The mean nearest-neighbour distance, electron affinity, surface energy and ionisation energy of films with (101) faces

In this example, SIESTA 5.4.2 and PBE were used to calculate the mean nearest-neighbour distance, electron affinity, surface energy and ionisation energy for 6 films with (101) faces, and the results are collected in the table below.

```
crystal	crystal structure	film	mean nearest-neighbour distance (Å)	electron affinity (eV)	surface energy (J/m²)	ionisation energy (eV)
Sc2BiBrO4(101)	P4/mmm	10.8 Å	2.146	2.80	0.506	5.511
ZrO2(101)	P4_2/nmc	8.8 Å	2.068	3.07	1.133	6.604
Bi2SO2(101)	I4/mmm	3.7 Å	2.323	3.45	0.388	5.113
BaZn2As2(101)	I4/mmm	11.7 Å	2.713	3.71	0.643	4.272
SrNi2As2(101)	I4/mmm	3.9 Å	2.444	4.43	0.805	4.466
Cu2GeO4(101)	I-42m	4.1 Å	1.817	6.79	0.594	6.889
```

Among these crystals, BaZn2As2(101) has the largest mean nearest-neighbour distance (2.713 Å). The smallest value, 1.817 Å, is found for Cu2GeO4(101). In this table, the crystal first by mean nearest-neighbour distance is last by ionisation energy, and so on down the list, without exception.